This table gives the mean nearest-neighbour distance and surface energy for 15 films that contain scandium. The values come from calculations with rigid-ion Morse, done in LAMMPS.

| crystal | crystal structure | film | mean nearest-neighbour distance (Å) | surface energy (J/m²) |
|---|---|---|---|---|
| Sc2Si2O7(110) | C2/m | 15.2 Å | 1.6921 | 1.17 |
| Sc2TiSiO7(010) | Cm | 12.9 Å | 1.7537 | 1.51 |
| ScAl3O6(10-10) | P-3m1 | 5.4 Å | 1.8088 | 1.83 |
| ScAlO3(11-20) | R-3 | 5.1 Å | 1.8439 | 2.02 |
| ScAlCu2O4(11-20) | P-3m1 | 7.5 Å | 1.8799 | 1.09 |
| ScZnAlO4(11-20) | R3m | 8.0 Å | 1.8863 | 1.68 |
| ScAlMgO4(11-20) | R3m | 4.9 Å | 1.8920 | 1.73 |
| MgSc2GeO6(010) | P2_1/c | 8.0 Å | 1.9077 | 1.83 |
| CuScO2(11-20) | P6_3/mmc | 4.9 Å | 1.9140 | 1.21 |
| LiScO2(001) | P4_12_12 | 6.6 Å | 1.9722 | 1.32 |
| Sc2SnO5(001) | Cmcm | 10.4 Å | 2.0065 | 1.38 |
| Sc2O3(0001) | R-3c | 7.2 Å | 2.0094 | 3.14 |
| CaSc2ZrO6(010) | P2_1/c | 5.1 Å | 2.0615 | 1.22 |
| GdScO3(001) | Pnma | 8.2 Å | 2.1308 | 1.45 |
| Ba3Sc2O6(101) | I4/mmm | 8.1 Å | 2.2409 | 0.87 |

In this table, the surface energy and the mean nearest-neighbour distance show no clear relation. The mean nearest-neighbour distance ranges from 1.6921 Å for Sc2Si2O7(110) to 2.2409 Å for Ba3Sc2O6(101).